## Values of surface energy and mean nearest-neighbour distance for films with (0001) faces

The table lists surface energy and mean nearest-neighbour distance for 14 films with (0001) faces. All values were calculated with MEAM in LAMMPS.

| crystal | crystal structure | film | surface energy (J/m²) | mean nearest-neighbour distance (Å) |
|---|---|---|---|---|
| Pb(0001) | hcp | 8.8 Å | 0.36 | 3.4338 |
| LiMg2(0001) | P6_3/mmc | 15.1 Å | 0.72 | 3.0137 |
| Li(0001) | hcp | 5.1 Å | 0.36 | 2.9337 |
| Ag(0001) | P6_3/mmc | 16.7 Å | 0.83 | 2.8559 |
| Pd(0001) | P6_3/mmc | 4.5 Å | 1.41 | 2.7239 |
| Ir(0001) | hcp | 15.6 Å | 2.75 | 2.7108 |
| Rh(0001) | hcp | 8.7 Å | 2.53 | 2.6818 |
| Cu(0001) | hcp | 22.7 Å | 1.15 | 2.5377 |
| FeCo2(0001) | CdI2 type | 6.2 Å | 1.96 | 2.5075 |
| Ni(0001) | hcp | 6.0 Å | 1.55 | 2.4713 |
| Co(0001) | hcp | 12.1 Å | 2.10 | 2.4665 |
| Al3Ni2(0001) | P-3m1 | 9.8 Å | 1.17 | 2.4363 |
| MnFe2(0001) | CdI2 type | 4.9 Å | 2.03 | 2.3987 |
| Fe4Co(0001) | R-3m | 8.2 Å | 2.72 | 2.3867 |

The mean nearest-neighbour distance is largest for Pb(0001) (3.4338 Å). It is smallest for Fe4Co(0001) (2.3867 Å). The surface energy and the mean nearest-neighbour distance tend to move in opposite directions in this table. One exception is Ir(0001). Its surface energy of 2.75 J/m² exceeds the 1.17 J/m² of Al3Ni2(0001). Its mean nearest-neighbour distance, 2.7108 Å, is nevertheless larger than the 2.4363 Å of Al3Ni2(0001).